Using PBEsol in VASP 6.6.1, we calculated the outward shift of the neighbours, density of states near the Fermi level and maximum shift of a host atom of 12 point defects in crystals that contain cadmium, and the results are listed below.

\begin{tabular}{lrrrrr}
\hline
crystal & crystal structure & defect & mean outward shift of neighbours (Å) & DOS within 0.4 eV of the Fermi level (states/eV per atom) & max. shift of a host atom (Å) \\
\hline
Al8Cd2NiPt & P2/m & Al vacancy (next to 3 Cd and 1 Pt), cell of 23 atoms & -0.45 & 0.370 & 1.99 \\
CdAuSn2 & P-3m1 & Au-on-Cd antisite, cell of 36 atoms & -0.08 & 0.371 & 0.13 \\
SrCd2Sb2 & P-3m1 & Sr-on-Cd antisite, cell of 30 atoms & 0.17 & 0.033 & 0.18 \\
MgCdAg2 & Heusler & Mg vacancy, cell of 31 atoms & -0.09 & 0.289 & 0.09 \\
CdCoAs & P4/nmm & As vacancy, cell of 23 atoms & 0.24 & 0.708 & 0.55 \\
Cd3Os4Si3 & C2/m & Cd-on-Os antisite (next to 5 Cd, 4 Os and 4 Si), cell of 30 atoms & 0.06 & 0.517 & 0.17 \\
NaScCdHg & P4mm & Sc-on-Cd antisite, cell of 32 atoms & 0.02 & 0.753 & 0.32 \\
Cd2AsBr & P3m1 & As-on-Cd antisite (4-fold site), cell of 36 atoms & -0.03 & 0.162 & 0.38 \\
CdPd5As & P4/mmm & Pd vacancy (12-fold site), cell of 27 atoms & -0.02 & 0.366 & 0.06 \\
Na2CdPb & F-43m & Pb-on-Cd antisite, cell of 32 atoms & 0.09 & 0.260 & 0.13 \\
YCdPt & I4mm & Pt-on-Cd antisite, cell of 27 atoms & 0.01 & 0.375 & 0.34 \\
Ti4AlCdC2 & P-6m2 & Al-on-Cd antisite, cell of 32 atoms & -0.02 & 0.517 & 0.04 \\
\hline
\end{tabular}

For density of states near the Fermi level, the extremes are the Sc-on-Cd antisite in NaScCdHg (0.753 states/eV per atom), with the highest value, and the Sr-on-Cd antisite in SrCd2Sb2 (0.033 states/eV per atom), with the lowest value. Knowing the outward shift of the neighbours of a crystal in this set tells you little about its density of states near the Fermi level.